None of the numbers below were measured. The band gap and formation energy of these 9 crystals of space group P4/nmm that contain oxygen were calculated with rVV10 in VASP. The average atomic mass comes from the chemical formula rather than from the calculations.

| crystal | band gap (eV) | formation energy (eV/atom) | mean atomic mass (u) |
|---|---|---|---|
| ZnHgSn2O4 | 0.000 | -1.0469 | 70.9 |
| CdSnO2 | 1.041 | -1.1664 | 65.8 |
| ZnGeSn2O4 | 0.823 | -1.3262 | 54.9 |
| ZnSnO2 | 1.284 | -1.3293 | 54.0 |
| CuSnO2 | 0.000 | -1.0092 | 53.6 |
| MgZnSn2O4 | 1.371 | -1.6645 | 48.9 |
| ZnGeO2 | 1.167 | -1.2006 | 42.5 |
| CuGeO2 | 0.000 | -0.9018 | 42.0 |
| MgGeO2 | 1.489 | -1.8859 | 32.2 |

Here band gap and formation energy pull in opposite directions. Where the band gap is larger, the formation energy is usually lower. Compare CdSnO2 with ZnGeSn2O4. CdSnO2 has a larger band gap, 1.041 eV against 0.823 eV, and still its formation energy, at -1.1664 eV/atom, is higher than that of ZnGeSn2O4, at -1.3262 eV/atom.

Calculations like these cannot tell us whether all of these crystals can actually be made, and some of them exist only on paper.